Properties of films with (100) faces that contain silicon: surface energy and density of states near the Fermi level

For 12 films with (100) faces that contain silicon, the surface energy and density of states near the Fermi level were computed with PBEsol using GPAW, and the results are given in the table.

```
crystal,crystal structure,film,surface energy (J/m²),DOS within 0.2 eV of the Fermi level (states/eV per atom)
TiCoSi(100),Pnma,9.1 Å,2.9,0.790
ScCo2Si2(100),I4/mmm,3.7 Å,2.4,0.906
TaWMoSi6(100),Fmm2,4.6 Å,2.3,0.645
TiMoSi3Ge(100),C2,8.3 Å,2.0,0.579
TiPtSi2(100),Pmn2_1,7.1 Å,1.9,0.698
YMnSi(100),P4/nmm,9.7 Å,1.8,0.846
PtSi(100),Pnma,13.9 Å,1.7,0.297
TiTaSi4(100),C2/m,13.6 Å,1.7,0.576
LaIr2Si2(100),P4/nmm,8.4 Å,1.7,0.518
TiNiSiGe(100),Pmn2_1,5.8 Å,1.4,0.775
Si5Ge3C2(100),Imm2,7.0 Å,1.1,0.165
NaAlSi(100),P4/nmm,16.4 Å,0.7,0.092
```

Across the table, the density of states near the Fermi level is usually higher where the surface energy is higher. The tendency does not hold for TaWMoSi6(100) and YMnSi(100): TaWMoSi6(100) has the higher surface energy of the two, 2.3 J/m² against 1.8 J/m², but its density of states near the Fermi level, 0.645 states/eV per atom, is lower than that of YMnSi(100), 0.846 states/eV per atom. The comparison of TiMoSi3Ge(100) with TiNiSiGe(100) also runs against the tendency. With a surface energy of 2.0 J/m², compared with 1.4 J/m² for TiNiSiGe(100), TiMoSi3Ge(100) has the higher surface energy of the two, but its density of states near the Fermi level is lower: 0.579 states/eV per atom against 0.775 states/eV per atom. Values of the surface energy extend from 2.9 J/m² in the case of TiCoSi(100) to 0.7 J/m² in the case of NaAlSi(100).